# Table of volume per atom and Fermi velocity, crystals of space group P-4m2

Calculations with LDA in CP2K gave volume per atom and Fermi velocity for 9 crystals of space group P-4m2. The results are listed below.

\begin{tabular}{lrr}
\hline
crystal & volume per atom (Å³) & mean Fermi velocity (×10⁵ m/s) \\
\hline
Ga2SbN & 18.079 & 6.486 \\
AlSbAs2 & 26.787 & 5.570 \\
AlSbP2 & 23.971 & 5.349 \\
GaSbN2 & 14.456 & 4.246 \\
CrCuTe2 & 25.701 & 4.012 \\
MoSiC2 & 11.373 & 3.911 \\
GaBiN2 & 15.364 & 3.868 \\
Ni2HN & 7.784 & 1.837 \\
Ni2NCl & 11.961 & 1.533 \\
\hline
\end{tabular}

Sorted by volume per atom, the crystals show a mostly rising Fermi velocity. A crystal with a larger volume per atom usually has a higher Fermi velocity. CrCuTe2 and Ga2SbN break the trend. The volume per atom is larger for CrCuTe2 (25.701 Å³) than for Ga2SbN (18.079 Å³). The Fermi velocity is lower for CrCuTe2 (4.012 ×10⁵ m/s) than for Ga2SbN (6.486 ×10⁵ m/s). AlSbAs2 has the largest volume per atom in the table, 26.787 Å³. The smallest volume per atom belongs to Ni2HN, with 7.784 Å³.

The volumes here come from LDA. They are usually slightly smaller than measured, and the densities slightly higher.